### C-axis phonon-limited resistivity at 300 K, formation energy and mean nearest-neighbour distance for a set of crystals of space group P6_3/mmc: calculated values

For 13 crystals of space group P6_3/mmc, the c-axis phonon-limited resistivity at 300 K, formation energy and mean nearest-neighbour distance were calculated with r2SCAN using the unnamed plane-wave code. The results are collected in the following table.

```
crystal	c-axis phonon-limited resistivity at 300 K (μΩ cm)	formation energy (eV/atom)	mean nearest-neighbour distance (Å)
Sc2In	39	-0.48	2.987
ZrP	43	-1.57	2.624
Nb2Al3Ir	31	-0.71	2.615
ZrNi2Sn	84	-0.53	2.611
Cu3Au	3	-0.04	2.576
Cu3Ge	7	0.02	2.569
Ni3Sb	11	-0.08	2.566
NiCu3	3	0.04	2.496
Hf2InN	28	-1.13	2.454
Ti3InN2	80	-1.45	2.230
V2InN	91	-0.70	2.229
Ti3AlN2	77	-1.52	2.203
Ti3GaN2	88	-1.53	2.193
```

In general, the c-axis phonon-limited resistivity at 300 K is lower where the formation energy is higher, with some exceptions. Not every pair follows the trend, however. V2InN has a higher formation energy than ZrP, with -0.70 eV/atom compared with -1.57 eV/atom, but its c-axis phonon-limited resistivity at 300 K of 91 μΩ cm is higher than the 43 μΩ cm of ZrP. Although the formation energy is almost identical for Nb2Al3Ir (-0.71 eV/atom) and V2InN (-0.70 eV/atom), the c-axis phonon-limited resistivity at 300 K is 31 μΩ cm for the former and 91 μΩ cm for the latter.